For 13 crystals that contain silver, I calculated the densities of states near the Fermi level with PBEsol, using CP2K 2026.2. The values are collected below. The geometries used here come from an earlier relaxation with r2SCAN. Unlike the other columns, the mean atomic mass is taken from the formula rather than from any calculation. Some of the crystals considered exist only on paper, and calculations of this type do not indicate which of them can be made.

| crystal | mean atomic mass (u) | DOS within 0.2 eV of the Fermi level (states/eV per atom) |
|---|---|---|
| YMgAg (P-62m) | 73.69 | 0.954 |
| AgBiO3 (R-3) | 72.97 | 0.691 |
| InNi2Ag3 (P-6m2) | 92.64 | 0.627 |
| Zr4AgAu (P4/mmm) | 111.62 | 0.600 |
| AgPtW2 (Pmm2) | 167.66 | 0.512 |
| In3Ni2Ag (Cmmm) | 94.95 | 0.512 |
| In2Ag2Au3Sn3 (Pm) | 139.24 | 0.393 |
| Ag3Pd (P-6m2) | 107.51 | 0.364 |
| NiCu4AgSn2 (Pm) | 82.27 | 0.354 |
| AgAu2 (CdI2 type) | 167.27 | 0.279 |
| Al6Cu2Ag (P2/m) | 44.09 | 0.270 |
| BaMgAgGe2 (I-4m2) | 82.95 | 0.258 |
| Zn2CuAg (P4/mmm) | 75.54 | 0.242 |

Zn2CuAg shows the lowest density of states near the Fermi level (0.242 states/eV per atom), and YMgAg the highest (0.954 states/eV per atom). Comparing the mean atomic mass with the density of states near the Fermi level across the table, no consistent relation emerges. A mean density of states near the Fermi level of 0.289 states/eV per atom is found for the 3 crystals that contain copper, compared with 0.519 states/eV per atom for the remainder.